I calculated the electron affinity, ionisation energy and minimum direct gap of 8 films that contain sulfur with rSCAN, using GPAW, and collected the results in the following table. Before these calculations, all structures had been relaxed with PBEsol.

| crystal | crystal structure | film | electron affinity (eV) | ionisation energy (eV) | minimum direct gap (eV) |
|---|---|---|---|---|---|
| CuAsS(100) | Pnma | 11.3 Å | 4.22 | 4.508 | 0.40 |
| ZnSiCS(11-20) | – | 8 Å, S at the surface | 3.99 | 5.002 | 1.16 |
| InCuTeS(11-20) | R3m | 8.4 Å | 4.67 | 5.030 | 0.36 |
| In2CS(11-20) | R3m | 7.6 Å | 4.34 | 5.120 | 0.90 |
| Zn3Te2S(11-20) | P3m1 | 6.2 Å | 3.66 | 5.722 | 2.33 |
| GaInS3(010) | Cc | 10.0 Å | 5.04 | 5.831 | 0.79 |
| ZnHgSeS(11-20) | P3m1 | 8.0 Å | 4.27 | 5.947 | 1.68 |
| Zn3Se2S(100) | Cmc2_1 | 11.7 Å | 3.56 | 6.247 | 2.69 |

I found that a larger minimum direct gap usually went together with a smaller electron affinity. This did not hold for In2CS(11-20) and CuAsS(100). The minimum direct gap of In2CS(11-20) was larger, 0.90 eV against 0.40 eV, yet its electron affinity was larger, 4.34 eV against 4.22 eV.

At the top end, the electron affinity of GaInS3(010) was 5.04 eV. At the bottom end was Zn3Se2S(100), with an electron affinity of 3.56 eV. Splitting the table into the 3 crystals that contain indium and the rest gave a mean electron affinity of 4.68 eV for the first group and 3.94 eV for the second.